## Calculated elastic constant C13 and formation energy for crystals that contain cadmium

Listed below are 7 crystals that contain cadmium. Their elastic constant C13 and formation energy were calculated in SIESTA with optB88-vdW.

| crystal | structure | C13 (GPa) | formation energy (eV/atom) |
|---|---|---|---|
| CdPbPF | P4/nmm | 40.82 | -0.9545 |
| CdHgS2 | P3m1 | 41.22 | -0.5753 |
| CaCdPF | P4/nmm | 41.24 | -1.9562 |
| CdTe | wurtzite | 27.26 | -0.3812 |
| CdS | wurtzite | 42.41 | -0.8045 |
| CdPSe3 | R-3 | 15.83 | -0.3062 |
| CdAsSe3 | R-3 | 18.19 | -0.1972 |

- Elastic constant C13 is highest for CdS (42.41 GPa) and lowest for CdPSe3 (15.83 GPa).
- Crystals with a higher formation energy mostly have a lower elastic constant C13.
- An exception is CdHgS2: its formation energy is higher than that of CdPbPF (-0.5753 eV/atom against -0.9545 eV/atom), yet its elastic constant C13 is higher (41.22 GPa against 40.82 GPa).